## Crystals that contain aluminium: calculated volume per atom, shortest interatomic distance and c/a ratio

The table below lists the volume per atom, shortest interatomic distance and c/a ratio of 10 crystals that contain aluminium, all calculated with PBEsol in the unnamed plane-wave code.

| crystal | structure | volume per atom (Å³) | shortest distance (Å) | c/a |
|---|---|---|---|---|
| AlB2 | P6/mmm | 8.47 | 1.73 | 1.09 |
| AlN | P4_2/mnm | 10.89 | 1.87 | 0.59 |
| AlBiO3 | R3c | 11.01 | 1.88 | 2.47 |
| Al3BC | P6_3/mmc | 12.10 | 2.00 | 3.30 |
| Ti3AlC2 | P6_3/mmc | 12.43 | 2.06 | 6.06 |
| AlAs | wurtzite | 22.83 | 2.46 | 1.64 |
| MnAlGe | P4/nmm | 14.38 | 2.50 | 1.51 |
| Al3Pd2 | P-3m1 | 15.78 | 2.52 | 1.22 |
| YAl3 | P6_3/mmc | 19.16 | 2.75 | 0.74 |
| Sc2Al | P6_3/mmc | 20.67 | 2.80 | 1.26 |

The volume per atom ranged from 8.47 Å³ for AlB2 to 22.83 Å³ for AlAs, so these two crystals had the smallest and the largest volume per atom in the set. A larger volume per atom tended to go with a larger shortest interatomic distance in this set. The tendency did not hold for AlAs and Al3Pd2. Although the volume per atom of AlAs was larger (22.83 Å³, compared with 15.78 Å³), its shortest interatomic distance came out smaller (2.46 Å, compared with 2.52 Å).